We calculated the density, volume per atom and minimum direct gap of 12 crystals that contain silicon with r2SCAN+rVV10, using VASP, and the results are collected in the table. The column for mean atomic mass is determined by the formula alone, not by the calculations.

| crystal | structure | mean atomic mass (u) | density (g/cm³) | volume per atom (Å³) | minimum direct gap (eV) |
|---|---|---|---|---|---|
| WSi2 | P6_222 | 80.0 | 10.012 | 13.3 | 0.847 |
| SiPbP2 | P3m1 | 74.3 | 4.746 | 26.0 | 1.246 |
| SiGe7 | Cm | 67.1 | 4.984 | 22.3 | 0.219 |
| Si2GeSn | P-4m2 | 61.9 | 4.258 | 24.1 | 0.447 |
| SiGe2 | P3m1 | 57.8 | 4.433 | 21.6 | 0.840 |
| Si3Sn | P-4m2 | 50.7 | 3.613 | 23.3 | 0.641 |
| Si7Sn | I-42m | 39.4 | 3.036 | 21.6 | 0.771 |
| Si11Ge3 | Imm2 | 37.6 | 3.040 | 20.6 | 0.628 |
| SnSiO4 | Cmmm | 35.1 | 5.943 | 9.8 | 3.026 |
| Si11Ge | C2 | 31.8 | 2.613 | 20.2 | 0.837 |
| SiS2 | CdI2 type | 30.7 | 2.796 | 18.3 | 2.317 |
| SiO2 | P6_422 | 20.0 | 2.444 | 13.6 | 6.371 |

The mean atomic mass and the density tend to move together. A higher mean atomic mass usually comes with a higher density, but not in every case. Si2GeSn does not fit this tendency: its mean atomic mass is higher than that of SnSiO4 (61.9 u against 35.1 u), yet its density is lower (4.258 g/cm³ against 5.943 g/cm³). One might expect Si2GeSn to be denser than SnSiO4, given its heavier atoms. They occupy more space, however (24.1 Å³ per atom compared with 9.8 Å³), and because density is mean atomic mass over volume per atom, that is enough to make Si2GeSn the less dense crystal. Of all the crystals listed, WSi2 has the highest density (10.012 g/cm³) and SiO2 the lowest (2.444 g/cm³).